## Computed density of states near the Fermi level, work function and mean nearest-neighbour distance of films that contain scandium

For 10 films that contain scandium, the density of states near the Fermi level, work function and mean nearest-neighbour distance given here were obtained from calculations with LDA, performed in VASP 6.6.1.

| crystal | crystal structure | film | DOS within 0.2 eV of the Fermi level (states/eV per atom) | work function (eV) | mean nearest-neighbour distance (Å) |
|---|---|---|---|---|---|
| ScZr2C3(001) | I4/mmm | 6.9 Å | 0.47 | 4.70 | 2.255 |
| Sc3CoC4(100) | Immm | 5.1 Å | 0.84 | 4.07 | 1.804 |
| YSc2N3(10-10) | P-3m1 | 8.4 Å | 0.36 | 3.87 | 2.080 |
| LuMg6Sc(111) | – | 10 Å, Sc at the surface | 0.93 | 3.77 | 3.059 |
| SrLa2Mg3Sc3Cd3(110) | – | 8 Å, La at the surface | 1.24 | 3.64 | 3.032 |
| SrCa2Mg3Sc3Cd3(110) | – | 8 Å, Ca at the surface | 1.24 | 3.47 | 2.986 |
| Sc2Ni2Sn(100) | P4/mbm | 10.5 Å | 0.57 | 3.47 | 2.538 |
| SrMgScCd(110) | – | 8 Å, Sr at the surface | 1.24 | 3.29 | 3.010 |
| Li3Sc2(11-20) | – | 8 Å, Sc at the surface | 2.12 | 3.24 | 2.958 |
| Ba2SrMg3Sc3Cd3(110) | – | 8 Å, Ba at the surface | 1.05 | 3.04 | 3.029 |

Crystals with a larger work function generally have a lower density of states near the Fermi level, although the relation is not strict. One deviation concerns LuMg6Sc(111) and Sc2Ni2Sn(100). The work function is larger for LuMg6Sc(111), at 3.77 eV against 3.47 eV, but the density of states near the Fermi level of LuMg6Sc(111), 0.93 states/eV per atom, is higher than that of Sc2Ni2Sn(100), 0.57 states/eV per atom. The crystals SrMgScCd(110) and Li3Sc2(11-20) are almost equal in work function (3.29 eV and 3.24 eV) but distinctly different in density of states near the Fermi level (1.24 states/eV per atom and 2.12 states/eV per atom).